## Crystals of space group Cmm2 that contain carbon, calculated lattice parameter c, density of states near the Fermi level and lattice parameter b

For 8 crystals of space group Cmm2 that contain carbon, the table lists lattice parameter c, density of states near the Fermi level and lattice parameter b as calculated at the PBE level in VASP.

```
crystal	c (Å)	DOS within 0.2 eV of the Fermi level (states/eV per atom)	b (Å)
Si5GeC2	5.0708	0.1	7.039
Si3Ge2PbC2	5.4735	0.3	8.055
ZrSi3Ge2C2	5.6776	0.2	7.534
Ta3Ge2PbC2	5.7308	0.6	8.856
Hf3Ge2PbC2	5.9970	0.6	8.726
Zr3Ge2PbC2	6.0671	0.6	8.642
Zr3TaGe2C2	6.4219	0.5	7.147
Zr3HfGe2C2	6.5873	0.8	7.292
```

Zr3HfGe2C2 has the highest density of states near the Fermi level in the table, at 0.8 states/eV per atom, and Si5GeC2 the lowest, at 0.1 states/eV per atom. As a rule, a higher density of states near the Fermi level goes with a larger lattice parameter c in this table, with some exceptions. The tendency does not hold for Ta3Ge2PbC2 and Zr3TaGe2C2. Although Ta3Ge2PbC2 has the higher density of states near the Fermi level, 0.6 states/eV per atom compared with 0.5 states/eV per atom, its lattice parameter c of 5.7308 Å is smaller than the 6.4219 Å of Zr3TaGe2C2. Averaged over the 3 crystals that contain silicon, the density of states near the Fermi level is 0.2 states/eV per atom. For the rest it is 0.6 states/eV per atom. I cannot tell from these calculations whether every crystal listed can be made, and some are known only on paper.